Calculated work function and surface energy for films with (110) faces

This entry recorded the work function and surface energy of 8 films with (110) faces. All values were calculated at the PBE level with GPAW.

| crystal | crystal structure | film | work function (eV) | surface energy (J/m²) |
|---|---|---|---|---|
| GaIr(110) | CsCl type | 8.7 Å | 5.053 | 1.166 |
| TiSi(110) | rock salt | 3.6 Å | 4.564 | 1.815 |
| CuAu(110) | P4/mmm | 8.2 Å | 4.496 | 1.435 |
| TiNbRu2(110) | Heusler | 4.4 Å | 4.265 | 2.061 |
| LiPd2Sn(110) | Heusler | 4.5 Å | 4.092 | 0.828 |
| TiAl(110) | P4/mmm | 14.0 Å | 4.045 | 1.639 |
| MgAg2(110) | C2/m | 11.9 Å | 3.775 | 0.875 |
| ZrHfC2(110) | P4/mmm | 4.7 Å | 3.025 | 1.747 |

The surface energy of a crystal here gave no useful indication of its work function. The largest work function was calculated for GaIr(110), at 5.053 eV, and the smallest work function for ZrHfC2(110), at 3.025 eV.